For 11 crystals that contain tin I have put together the density and volume per atom below. None of these numbers are measured. They come from r2SCAN calculations run in the unnamed plane-wave code.

| crystal | density (g/cm³) | volume per atom (Å³) |
|---|---|---|
| Li3Ag3Sn2 (Pmm2) | 6.7 | 17.962 |
| Mg2SiSnN4 (Pc) | 4.3 | 12.203 |
| SiGe4Sn3 (P3m1) | 5.2 | 26.898 |
| MgSnO2 (P2_1/m) | 4.5 | 16.098 |
| SiGe2Sn (Cm) | 4.9 | 24.655 |
| Ni5Sn (R32) | 9.6 | 11.856 |
| TiSnO4 (P2_12_12_1) | 5.4 | 11.727 |
| ZrSnPb2O6 (Amm2) | 8.5 | 14.151 |
| Ge3SnSe4 (Pm-3m) | 5.7 | 23.599 |
| Sn3O4 (P4_2/mbc) | 6.0 | 16.739 |
| Cu3Sn2Bi3 (P4mm) | 9.6 | 22.713 |

Of the crystals in the table, SiGe4Sn3 has the largest volume per atom (26.898 Å³) and TiSnO4 the smallest volume per atom (11.727 Å³). I could not find any clear connection between the density and the volume per atom in these crystals. Density is mean atomic mass over volume per atom. With u for the mass and Å³ for the volume, a factor of 1.6605 turns this into g/cm³. The 3 crystals that contain germanium have a mean volume per atom of 25.051 Å³, the others one of 15.431 Å³.